This table covers 18 antimony vacancies. For each one it gives the maximum shift of a host atom, defect formation energy and outward shift of the neighbours. We calculated these with PBE, using VASP 6.6.1.

| crystal | crystal structure | defect | max. shift of a host atom (Å) | defect formation energy (eV) | mean outward shift of neighbours (Å) |
|---|---|---|---|---|---|
| KSbS2 | C2/c | Sb vacancy, cell of 31 atoms | 1.30 | 2.354 | 1.114 |
| BaHfBiSb | R3m | Sb vacancy, cell of 27 atoms | 0.39 | 2.803 | 0.382 |
| BiSbTe2S | – | Sb vacancy, sheet, cell of 19 atoms | 0.86 | 1.566 | 0.331 |
| BiSbTe2Se | – | Sb vacancy, sheet, cell of 19 atoms | 0.87 | 1.640 | 0.290 |
| PdPtBiSb | P3m1 | Sb vacancy, cell of 35 atoms | 0.28 | 1.487 | 0.174 |
| RuSb2 | Pnnm | Sb vacancy, cell of 23 atoms | 0.31 | 3.005 | 0.080 |
| Sb3As | R-3m | Sb vacancy, +1.5% biaxial strain in the (0001) plane, cell of 31 atoms | 0.31 | 1.345 | 0.034 |
| Sb4Te5Se | Cm | Sb vacancy (site 3 of 4), cell of 29 atoms | 0.18 | 1.737 | -0.004 |
| AlGa3Sb2As2 | R3m | Sb vacancy (next to 4 Ga), cell of 31 atoms | 0.36 | 2.310 | -0.064 |
| GaInSb2 | P-4m2 | Sb vacancy, cell of 31 atoms | 0.71 | 2.173 | -0.085 |
| Ag3Sb | Pmm2 | Sb vacancy, cell of 31 atoms | 0.34 | 0.263 | -0.092 |
| GaSb | I-4m2 | Sb vacancy, cell of 31 atoms | 0.19 | 0.904 | -0.101 |
| AlGa2Sb3 | P3m1 | Sb vacancy (next to 3 Al and 1 Ga), cell of 23 atoms | 0.80 | 3.001 | -0.136 |
| Al2Ga2Sb2AsP | Pm | Sb vacancy (site 2 of 2), cell of 31 atoms | 0.89 | 2.003 | -0.250 |
| ZrCdSb2 | P3m1 | Sb vacancy (8-fold site), cell of 35 atoms | 0.81 | 1.099 | -0.282 |
| AlSb | wurtzite | Sb vacancy, +1% biaxial strain in the (0001) plane, cell of 35 atoms | 0.69 | 3.169 | -0.292 |
| Ga2In3Sb2As3 | R3m | Sb vacancy (next to 4 In), cell of 29 atoms | 0.57 | 1.358 | -0.312 |
| Al2SbAs | P-4m2 | Sb vacancy, cell of 31 atoms | 0.65 | 2.896 | -0.452 |

The largest maximum shift of a host atom belongs to the Sb vacancy in KSbS2, with 1.30 Å. The smallest maximum shift of a host atom belongs to the Sb vacancy in Sb4Te5Se, with 0.18 Å. There is no clear trend between maximum shift of a host atom and defect formation energy in this set of crystals. The Sb vacancy in AlGa2Sb3 and the Sb vacancy in ZrCdSb2 have almost the same maximum shift of a host atom, 0.80 Å and 0.81 Å. But their defect formation energy is clearly different: 3.001 eV for the Sb vacancy in AlGa2Sb3 and 1.099 eV for the Sb vacancy in ZrCdSb2.

We only look at neutral defects. Their energies refer to exchange of atoms with the pure elements.